## A survey of effective electron mass and maximum atomic spin moment in crystals of three elements

For 6 crystals of three elements, the effective electron mass and maximum atomic spin moment were calculated with LDA, using CP2K 2026.2. The results are collected in the table that follows. The crystal structures used here had previously been relaxed with PBEsol. Unlike the other columns, the mean atomic mass was not calculated but derived from each formula.

```
crystal,structure,mean atomic mass (u),electron mass (mₑ),max. spin moment of an atom (μB)
NaCrSe2,R-3m,58.23,0.3,3.31
FeHO2,C2/c,22.21,4.6,3.82
MnCdSe2,Cm,81.32,0.1,4.54
K2MnS2,Ibam,39.45,3.7,4.54
Rb2MnF4,I4/mmm,43.12,0.5,4.78
Cs2MnF4,I4/mmm,56.68,0.6,4.80
```

The largest maximum atomic spin moment in the table belongs to Cs2MnF4 (4.80 μB), the smallest to NaCrSe2 (3.31 μB). No consistent connection between maximum atomic spin moment and mean atomic mass can be read from these values.